## The surface energy and mean nearest-neighbour distance of films with (11-20) faces that contain sulfur from calculation

Calculated values of surface energy and mean nearest-neighbour distance for 11 films with (11-20) faces that contain sulfur are collected in the table. All calculations used PET-OMat-S and were run in UPET.

| crystal | crystal structure | film | surface energy (J/m²) | mean nearest-neighbour distance (Å) |
|---|---|---|---|---|
| MgZn2HgS4(11-20) | P3m1 | 9.8 Å | 0.30 | 2.372 |
| GaInS3(11-20) | R3c | 6.4 Å | 0.22 | 2.340 |
| CdZnS2(11-20) | P3m1 | 3.9 Å | 0.25 | 2.330 |
| MgZn4S5(11-20) | R3m | 7.8 Å | 0.41 | 2.308 |
| Hg2SeS(11-20) | P3m1 | 8.7 Å | 0.09 | 2.544 |
| TiMoCS(11-20) | P-6m2 | 6.4 Å | 1.63 | 2.128 |
| CdPb4Te4S(11-20) | R3m | 8.8 Å | 0.13 | 2.916 |
| MgZnSeS(11-20) | P3m1 | 10.1 Å | 0.40 | 2.382 |
| NaSbSeS(11-20) | R3m | 4.1 Å | 0.11 | 2.559 |
| Zn3SeS2(11-20) | P3m1 | 5.8 Å | 0.39 | 2.324 |
| Mn2TeS(11-20) | R3m | 4.2 Å | 0.27 | 2.441 |

Among these crystals, the mean nearest-neighbour distance is largest for CdPb4Te4S(11-20) (2.916 Å) and smallest for TiMoCS(11-20) (2.128 Å). The surface energy broadly decreases as the mean nearest-neighbour distance increases across the table. One departure from this trend concerns MgZnSeS(11-20) and CdZnS2(11-20). Although the mean nearest-neighbour distance of MgZnSeS(11-20) is larger (2.382 Å versus 2.330 Å), its surface energy is higher (0.40 J/m² versus 0.25 J/m²).